### Computed elastic constant C33 and longitudinal speed of sound for a set of crystals of space group P6_3/mmc

The table lists the elastic constant C33 and longitudinal speed of sound of 16 crystals of space group P6_3/mmc, calculated with MACE-MPA-0 in MACE.

| crystal | C33 (GPa) | longitudinal speed of sound (km/s) |
|---|---|---|
| SrLiSn | 39.92 | 3.4 |
| Na2AgSn | 42.96 | 3.2 |
| LaTiPb | 48.73 | 3.3 |
| In2CuSn3 | 50.59 | 2.9 |
| LaZnPd2 | 105.25 | 3.7 |
| KBa3Ru2O9 | 106.99 | 4.5 |
| Al | 117.60 | 6.5 |
| GaInO3 | 242.72 | 6.3 |
| ScHfSi | 245.49 | 4.9 |
| WAs2 | 300.37 | 4.1 |
| Nb4Al3C6 | 340.22 | 8.5 |
| Hf4Al3C6 | 373.30 | 6.9 |
| Ta3RuC2 | 385.68 | 5.4 |
| NbPt3 | 415.41 | 4.7 |
| VBeN2 | 501.50 | 8.8 |
| NbMnC2 | 589.97 | 7.9 |

The highest longitudinal speed of sound in the table is found for VBeN2 (8.8 km/s), the lowest for In2CuSn3 (2.9 km/s). A tendency is seen for the elastic constant C33 to be higher where the longitudinal speed of sound is higher. Against this tendency, the elastic constant C33 of Al (117.60 GPa) is lower than that of NbPt3 (415.41 GPa), even though the longitudinal speed of sound of Al (6.5 km/s) is higher than that of NbPt3 (4.7 km/s). Another exception is given by SrLiSn and In2CuSn3. Although the longitudinal speed of sound of SrLiSn is higher than that of In2CuSn3 (3.4 km/s against 2.9 km/s), the elastic constant C33 of SrLiSn is lower (39.92 GPa against 50.59 GPa). When the table is divided into the 3 crystals that contain tin and the rest, mean values of the longitudinal speed of sound of 3.2 km/s and 5.8 km/s are found.